For 11 point defects in crystals that contain germanium, we calculated the maximum atomic spin moment and maximum gap near the Fermi level with r2SCAN, running GPAW. Here is what came out. For the geometry, we relied on structures relaxed earlier with PBE.

| crystal | crystal structure | defect | max. spin moment of an atom (μB) | max. gap near the Fermi level (eV) |
|---|---|---|---|---|
| SiGeS4 | I-4 | Ga-doped, cell of 30 atoms | 0.07 | 2.60 |
| Si2GeO6 | C2 | Bi-doped, cell of 36 atoms | 0.14 | 3.31 |
| Si3Ge | R3m | Ge vacancy, +1.5% biaxial strain in the (0001) plane, cell of 27 atoms | 0.15 | 0.25 |
| Zn2GeSnN4 | Pc | 12.5% C | 0.19 | 0.60 |
| Si5GeN8 | I-4 | O-doped, cell of 28 atoms | 0.24 | 1.56 |
| Si3Ge3N8 | Pm | 12.5% C | 0.24 | 1.49 |
| Ge3N4 | P6_3/m | Ge vacancy, cell of 27 atoms | 0.35 | 0.54 |
| SiGe2PbO8 | C2 | 12.5% N | 0.36 | 1.94 |
| SiGe5N8 | Pm | Ge vacancy (site 1 of 5), cell of 27 atoms | 0.40 | 1.30 |
| Si2GeSnO8 | Cmmm | Si vacancy, cell of 23 atoms | 0.42 | 2.70 |
| KNaGeF6 | F-43m | 16.7% O | 0.55 | 3.05 |

Bi-doped Si2GeO6 comes out on top for maximum gap near the Fermi level with 3.31 eV, while the Ge vacancy in Si3Ge sits at the bottom with 0.25 eV. We see no clear relation between the maximum atomic spin moment and the maximum gap near the Fermi level in this table. The mean maximum gap near the Fermi level is 2.65 eV among the 3 crystals that contain oxygen and 1.42 eV among those that don't.